## Crystals that contain carbon compared by density of states near the Fermi level and mean nearest-neighbour distance

For 6 crystals that contain carbon the table gives density of states near the Fermi level and mean nearest-neighbour distance. The numbers were calculated with PBE+SOC, run in VASP.

| crystal | structure | DOS within 0.2 eV of the Fermi level (states/eV per atom) | mean nearest-neighbour distance (Å) |
|---|---|---|---|
| HfC | rock salt | 0.137 | 2.323 |
| WMoSiC | P3m1 | 0.356 | 2.294 |
| TaC | WC type | 0.797 | 2.276 |
| NbC | WC type | 0.830 | 2.275 |
| WC | WC type | 0.151 | 2.205 |
| MoC | WC type | 0.218 | 2.199 |

Sorting by density of states near the Fermi level does not put the mean nearest-neighbour distance in any recognisable order. HfC has the largest mean nearest-neighbour distance in the table, 2.323 Å, while MoC has the smallest, 2.199 Å.